Point defects in crystals that contain tantalum: defect formation energy and density of states near the Fermi level

This table holds defect formation energy and density of states near the Fermi level of 13 point defects in crystals that contain tantalum. None of it is measured. I calculated everything with LDA in the unnamed code.

| crystal | crystal structure | defect | defect formation energy (eV) | DOS within 0.4 eV of the Fermi level (states/eV per atom) |
|---|---|---|---|---|
| Ta2W2CN3 | Cmm2 | C vacancy, cell of 31 atoms | 2.9 | 0.311 |
| BaTaNb2O6 | Amm2 | O vacancy (next to 2 Nb and 2 Ta), cell of 29 atoms | 5.5 | 0.343 |
| TaNbRu6 | C2/m | Ta vacancy, cell of 31 atoms | 4.1 | 1.099 |
| Ta4GeC3 | P-43m | Ge vacancy, cell of 63 atoms | 1.8 | 0.451 |
| TaNbN2 | Imm2 | Ta vacancy, cell of 31 atoms | 3.9 | 0.222 |
| HfTa2C3 | Immm | Hf vacancy, cell of 29 atoms | 6.1 | 0.242 |
| TaNbC2 | P-6m2 | B interstitial, cell of 49 atoms | 2.2 | 0.356 |
| TiTaNbC3 | Cm | Ta-on-Ti antisite, +0.75% biaxial strain in the (10-10) plane, cell of 24 atoms | 0.5 | 0.323 |
| Ta2Nb4C3 | Cm | Nb vacancy (site 4 of 4), cell of 26 atoms | 5.1 | 0.487 |
| TiTaAl2 | C2/m | Ti vacancy (next to 8 Al, 2 Ta and 2 Ti), cell of 35 atoms | 2.3 | 0.638 |
| TaRe | Cmmm | Re-on-Ta antisite, cell of 32 atoms | 0.3 | 0.583 |
| Hf3TaNb2N6 | P3m1 | Nb vacancy (site 2 of 2), cell of 47 atoms | 2.4 | 0.332 |
| TaC | WC type | Ta vacancy, cell of 35 atoms | 4.7 | 0.570 |

The Hf vacancy in HfTa2C3 has the highest defect formation energy in the table, 6.1 eV. The Re-on-Ta antisite in TaRe has the lowest, 0.3 eV. There is no obvious link between the density of states near the Fermi level and the defect formation energy in these data.

I treat the defects as neutral and take the pure elements as the source and sink of atoms.